Below are 9 crystals of space group Immm with their maximum zone-centre phonon frequency without LO shift, minimum optical phonon frequency and volume per atom. All values are calculated: PBE, run in VASP 6.6.1.

| crystal | max. phonon at Γ, no LO shift (cm⁻¹) | min. optical phonon at Γ (cm⁻¹) | volume per atom (Å³) |
|---|---|---|---|
| TiGe3O8 | 795.0 | 91.94 | 10.0 |
| SiGeSn2O8 | 773.1 | 99.17 | 10.7 |
| TiSn3O8 | 717.4 | 98.91 | 12.1 |
| Mg4ZnO5 | 597.2 | 130.48 | 9.7 |
| Lu2InN3 | 518.6 | 95.85 | 13.3 |
| Y2InN3 | 495.3 | 97.46 | 14.2 |
| Rb2PtS2 | 332.2 | 53.39 | 27.2 |
| Na3Ag2F5 | 325.3 | 58.86 | 14.3 |
| SnPb2Se3 | 127.1 | -39.74 | 29.2 |

The volume per atom ranges from 9.7 Å³ for Mg4ZnO5 to 29.2 Å³ for SnPb2Se3. A larger volume per atom tends to go with a lower maximum zone-centre phonon frequency without LO shift, though not in every case. One exception: SiGeSn2O8 has a larger volume per atom than Mg4ZnO5, 10.7 Å³ against 9.7 Å³, but its maximum zone-centre phonon frequency without LO shift is higher, 773.1 cm⁻¹ against 597.2 cm⁻¹. Mean volume per atom: 10.6 Å³ for the 4 crystals that contain oxygen, 19.6 Å³ for the rest.

In this table I list a negative frequency where the mode is imaginary. An imaginary mode means the structure is not stable in this form.